Results for point defects in crystals that contain carbon: change in volume per atom and distance to the site's neighbours

For 14 point defects in crystals that contain carbon we compute the change in volume per atom and distance to the site's neighbours with PBE in the unnamed code. The table gives the values.

\begin{tabular}{lrrrr}
\hline
crystal & crystal structure & defect & change in volume (\%) & mean distance to neighbours (Å) \\
\hline
LaNbInC & P6\_3mc & 25\% Al & -1.58 & 3.38 \\
La6In2CO & P4/mmm & Se-doped, cell of 40 atoms & 4.27 & 2.86 \\
Si9C & I-4m2 & Mg-doped, cell of 50 atoms & -0.12 & 2.50 \\
Hf2CN & C2/m & 12.5\% O & 0.10 & 2.35 \\
Zr2CN & P4/mmm & 8.33\% Hf & -0.33 & 2.34 \\
Hf2Ti4C3N3 & C2 & B-doped, cell of 36 atoms & 0.92 & 2.24 \\
TaCrMoC3 & P3m1 & B-doped, +1\% biaxial strain in the (0001) plane, cell of 24 atoms & -0.12 & 2.23 \\
SnC & R3m & 5\% B & 0.68 & 2.23 \\
WSiC2 & P6\_3mc & Nb-doped, cell of 32 atoms & 0.75 & 2.13 \\
Si4GeC5 & R3m & Sb-doped, cell of 40 atoms & 2.32 & 2.09 \\
MoSiC2 & P6\_3mc & 25\% Ta & 1.44 & 2.08 \\
NbSiC2 & P3m1 & Ta-doped, cell of 32 atoms & 0.02 & 2.07 \\
MgNi3C & Pm-3m & N-doped, cell of 35 atoms & -0.01 & 1.91 \\
VSiC2 & P3m1 & B-doped, cell of 32 atoms & -2.22 & 1.77 \\
\hline
\end{tabular}

Comparing the change in volume per atom with the distance to the site's neighbours, we see no consistent pattern. LaNbInC with 25% Al has the largest distance to the site's neighbours in the table (3.38 Å), and B-doped VSiC2 has the smallest distance to the site's neighbours (1.77 Å).